### Results for crystals of space group I4mm: Young's modulus, elastic constant C11 and maximum zone-centre phonon frequency without LO shift

For 7 crystals of space group I4mm, the Young's modulus, elastic constant C11 and maximum zone-centre phonon frequency without LO shift were calculated with PBE. The calculations were performed with the unnamed plane-wave code, and the results are collected in the table.

| crystal | Young's modulus (GPa) | C11 (GPa) | max. phonon at Γ, no LO shift (cm⁻¹) |
|---|---|---|---|
| WSiGe | 366.70 | 357.49 | 357.53 |
| MoSiGe | 351.67 | 338.50 | 349.35 |
| Ca4BiAsO | 80.53 | 98.21 | 335.91 |
| LaAl3Pd | 107.57 | 136.20 | 312.91 |
| CuAg2Mo2 | 146.58 | 310.18 | 215.58 |
| HfPdBi | 68.18 | 138.39 | 153.56 |
| HfPtBi | 81.34 | 155.91 | 144.27 |

With 357.53 cm⁻¹, WSiGe has the highest maximum zone-centre phonon frequency without LO shift of all crystals in the table, whereas the maximum zone-centre phonon frequency without LO shift of HfPtBi is lowest, at 144.27 cm⁻¹. The maximum zone-centre phonon frequencies without LO shift and Young's moduli in the table are broadly correlated: crystals with a higher maximum zone-centre phonon frequency without LO shift mostly show a higher Young's modulus. Counter to this tendency, the Young's modulus of Ca4BiAsO (80.53 GPa) is lower than that of CuAg2Mo2 (146.58 GPa), even though the maximum zone-centre phonon frequency without LO shift of Ca4BiAsO is higher (335.91 cm⁻¹ vs 215.58 cm⁻¹). Averaged over the 3 crystals that contain bismuth, the maximum zone-centre phonon frequency without LO shift is 211.25 cm⁻¹. For the other crystals, the average is 308.84 cm⁻¹.